Using PBEsol in the unnamed code, the density of states near the Fermi level, mean nearest-neighbour distance, work function and maximum atomic spin moment were calculated for 13 films with (100) faces, and the results are tabulated below.

| crystal | crystal structure | film | DOS within 0.2 eV of the Fermi level (states/eV per atom) | mean nearest-neighbour distance (Å) | work function (eV) | max. spin moment of an atom (μB) |
|---|---|---|---|---|---|---|
| VMnO4(100) | Cmmm | 9.4 Å | 0.34 | 1.8277 | 6.308 | 2.386 |
| Mn3Co3Cl2F10(100) | – | 10 Å, Cl at the surface | 0.49 | 2.0753 | 5.584 | 4.149 |
| VO2(100) | Pnma | 4.6 Å | 0.40 | 1.7839 | 5.451 | 0.830 |
| TiVO4(100) | P-42_1m | 4.6 Å | 0.38 | 1.7912 | 5.162 | 0.636 |
| V5Se2O8(100) | – | 11 Å, Se at the surface | 0.46 | 1.9121 | 5.118 | 1.007 |
| MnFeB2(100) | Pmn2_1 | 8.9 Å | 0.57 | 1.9284 | 4.836 | 2.456 |
| FeCo2Ni2(100) | – | 11 Å, Co at the surface | 1.16 | 2.3977 | 4.739 | 2.633 |
| Ti3Cr2N5(100) | C2/m | 8.4 Å | 0.55 | 1.9484 | 4.556 | 1.745 |
| TiAl2Cu3(100) | – | 11 Å, Ti at the surface | 0.53 | 2.5456 | 4.142 | 0.909 |
| ThCo2As2(100) | – | 8 Å, Co at the surface | 0.73 | 2.4112 | 4.060 | 0.510 |
| Th2Co3RuAs4(100) | – | 8 Å, Ru at the surface | 0.64 | 2.4325 | 3.955 | 0.275 |
| Sr2CoCu2S2O2(100) | I4/mmm | 5.7 Å | 0.33 | 2.1917 | 3.585 | 1.929 |
| LaMnAs(100) | P4/nmm | 10.0 Å | 0.89 | 2.5311 | 2.659 | 2.364 |

Of all the entries, TiAl2Cu3(100) has the largest mean nearest-neighbour distance, at 2.5456 Å. The smallest mean nearest-neighbour distance, 1.7839 Å, is found for VO2(100). Where the mean nearest-neighbour distance is larger, the work function is mostly smaller. Compare Mn3Co3Cl2F10(100) with V5Se2O8(100): the mean nearest-neighbour distance is 2.0753 Å against 1.9121 Å, so larger for Mn3Co3Cl2F10(100), while the work function of Mn3Co3Cl2F10(100) is larger, 5.584 eV against 5.118 eV. Another exception is TiAl2Cu3(100). Although it has a larger mean nearest-neighbour distance than Sr2CoCu2S2O2(100) (2.5456 Å compared with 2.1917 Å), its work function of 4.142 eV is larger than the 3.585 eV found for Sr2CoCu2S2O2(100).